For 9 crystals of four elements, band gap, effective hole mass and effective electron mass were calculated with PBE+rVV10L, using VASP. The results are tabulated below. These calculations start from structures relaxed with PBE+D3(BJ).

```
crystal           band gap (eV)  hole mass (mₑ)  electron mass (mₑ)
LiYI2F2 (R3m)              1.46             0.8                2.77
Sc3SbTe3Se3 (Pm)           0.69             0.3                0.83
AlPSe2S2 (P-4)             1.61             0.9                0.75
AlAsSe2S2 (P-4)            1.14             0.6                0.69
YAgI2F2 (R3m)              0.87             0.7                0.49
WMoTe2Se2 (P3m1)           0.59             1.0                0.45
YBi2SbS6 (Cm)              0.96             0.9                0.32
Bi3SbTe3Se3 (Pm)           0.31             0.1                0.11
GaIn3Se3S (P3m1)           0.40             0.1                0.08
```

Crystals with a larger effective electron mass mostly have a larger band gap as well. Sc3SbTe3Se3 and AlAsSe2S2 break the pattern. Effective electron mass: 0.83 mₑ for Sc3SbTe3Se3, 0.69 mₑ for AlAsSe2S2. Band gap: 0.69 eV for Sc3SbTe3Se3, 1.14 eV for AlAsSe2S2, so the band gap of Sc3SbTe3Se3 is smaller. Mean band gap: 0.53 eV for the 3 crystals that contain tellurium, 1.07 eV for the rest. Band gap is largest for AlPSe2S2, at 1.61 eV, and smallest for Bi3SbTe3Se3, at 0.31 eV.